A look at the minimum optical phonon frequency and density of crystals of space group Pmm2

For this comparison I took 11 crystals of space group Pmm2 and calculated their minimum optical phonon frequency and density with MACE-MPA-0, using MACE 0.3.16.

| crystal | min. optical phonon at Γ (cm⁻¹) | density (g/cm³) |
|---|---|---|
| InBSbP | 60.97 | 5.417 |
| Ba2HgGeO5 | -292.72 | 6.414 |
| NbPb2SbO6 | -123.55 | 7.204 |
| BaZnAsI | -57.23 | 4.193 |
| Zr3Ti4MoSi8 | -67.58 | 5.126 |
| LaVPb2O6 | -253.38 | 6.655 |
| NiCu2Ru | 101.89 | 9.682 |
| ZrHf2MoN4 | -64.36 | 10.761 |
| Zr3Ti4TaSi8 | -44.90 | 5.617 |
| RuWCN | 33.60 | 13.141 |
| KScTi2O6 | -29.47 | 3.513 |

Here the density and the minimum optical phonon frequency appear to go their own ways. If I separate the 4 crystals that contain oxygen from the others, their mean minimum optical phonon frequency comes to -174.78 cm⁻¹, compared with -5.37 cm⁻¹. I list imaginary frequencies as negative numbers in the table. Wherever one appears, the structure is not stable as it stands.